This table collects calculated volume per atom, Fermi velocity and density for 8 crystals with the fcc structure. The calculations were carried out in VASP with rSCAN.

| crystal | volume per atom (Å³) | mean Fermi velocity (×10⁵ m/s) | density (g/cm³) |
|---|---|---|---|
| Al | 15.93 | 15.37 | 2.8 |
| Cu | 11.48 | 11.55 | 9.2 |
| Ta | 18.62 | 5.98 | 16.1 |
| Nb | 18.60 | 5.20 | 8.3 |
| Hf | 22.25 | 4.70 | 13.3 |
| Pt | 15.32 | 4.33 | 21.1 |
| La | 36.99 | 4.07 | 6.2 |
| Fe | 9.90 | 3.81 | 9.4 |

In this table there is no clear relationship between the volume per atom and the density. In g/cm³, the density is 1.6605 times the mean atomic mass in u divided by the volume per atom in Å³. Ta (volume per atom 18.62 Å³) and Nb (volume per atom 18.60 Å³) are nearly identical in volume per atom but not in density, which is 16.1 g/cm³ and 8.3 g/cm³ respectively.